Calculated density, mean nearest-neighbour distance and effective electron mass of crystals that contain aluminium

This table contains calculated density, mean nearest-neighbour distance and effective electron mass for 7 crystals that contain aluminium. Method: LDA. Program: VASP 6.6.1.

| crystal | structure | density (g/cm³) | mean nearest-neighbour distance (Å) | electron mass (mₑ) |
|---|---|---|---|---|
| LiAlC2O6 | R-3 | 3.1 | 1.428 | 1.058 |
| Nb3Al3N8 | P-6 | 4.1 | 1.859 | 0.826 |
| Al2GaInO6 | P-3m1 | 5.5 | 1.900 | 0.294 |
| Al2GaInSe6 | Cm | 4.4 | 2.414 | 0.207 |
| AlGaIn2P4 | Pmm2 | 4.2 | 2.399 | 0.129 |
| GaAlSb2 | Cm | 5.0 | 2.630 | 0.079 |
| AlGa6InAs6P2 | Cm | 5.0 | 2.402 | 0.052 |

A larger mean nearest-neighbour distance mostly goes with a smaller effective electron mass in this set. The tendency does not hold in every case. Compare Al2GaInSe6 and AlGaIn2P4: the former has the larger mean nearest-neighbour distance (2.414 Å against 2.399 Å), but its effective electron mass is larger (0.207 mₑ against 0.129 mₑ). Across the table, the effective electron mass ranges from 0.052 mₑ for AlGa6InAs6P2 to 1.058 mₑ for LiAlC2O6. The 4 crystals that contain indium have a mean effective electron mass of 0.170 mₑ, the remaining ones a mean of 0.654 mₑ.